**Values of lattice parameter a, degree of spin polarisation near the Fermi level and maximum atomic spin moment across crystals with the zinc-blende structure**

For this entry we calculated the lattice parameter a, degree of spin polarisation near the Fermi level and maximum atomic spin moment of 7 crystals with the zinc-blende structure, using PBE as implemented in VASP.

```
crystal  a (Å)  degree of spin polarisation (%)  max. spin moment of an atom (μB)
ErS       6.22                             83.2                              2.32
MnSi      5.42                             12.5                              2.80
CrSe      5.81                            100.0                              3.68
FeS       4.95                             24.5                              0.53
CrP       5.30                              3.4                              2.40
FeSi      5.17                             71.3                              1.25
NiO       4.48                             61.6                              1.50
```

The largest lattice parameter a belongs to ErS, with 6.22 Å, and the smallest lattice parameter a to NiO, with 4.48 Å. If you sort by maximum atomic spin moment, you will see the lattice parameter a climb along with it for most of the crystals, though not for every one. For MnSi and ErS the rule breaks down. The maximum atomic spin moment is 2.80 μB for MnSi and 2.32 μB for ErS, while the lattice parameter a is 5.42 Å for MnSi and 6.22 Å for ErS, so the lattice parameter a of MnSi is smaller.